Calculated mean nearest-neighbour distance and surface energy of films that contain oxygen

This entry records calculated mean nearest-neighbour distance and surface energy for 11 films that contain oxygen. All values were obtained with MACE-MPA-0 as implemented in MACE.

| crystal | crystal structure | film | mean nearest-neighbour distance (Å) | surface energy (J/m²) |
|---|---|---|---|---|
| SiO2(001) | P4_12_12 | 10.6 Å | 1.602 | 1.9 |
| HfTiO4(001) | C2/m | 21.6 Å | 1.940 | 1.6 |
| ZrHfO4(100) | P2_1 | 15.3 Å | 2.070 | 1.4 |
| ZnO(110) | rock salt | 9.1 Å | 2.080 | 1.4 |
| MgZnO2(100) | Ama2 | 14.8 Å | 1.948 | 1.3 |
| SrZrO3(100) | Pnma | 8.8 Å | 2.143 | 1.1 |
| YTaO4(010) | P2_1/c | 9.9 Å | 1.968 | 0.9 |
| ScInO3(100) | C2/m | 17.2 Å | 2.078 | 0.9 |
| Ta2O5(010) | Pmmn | 19.5 Å | 1.943 | 0.7 |
| ZrTiO4(100) | Pmma | 5.8 Å | 1.943 | 0.6 |
| AlInO3(100) | C2/m | 18.9 Å | 1.860 | 0.4 |

The surface energy ranges from 0.4 J/m² for AlInO3(100) to 1.9 J/m² for SiO2(001). Comparing the surface energy with the mean nearest-neighbour distance across the table reveals no clear pattern.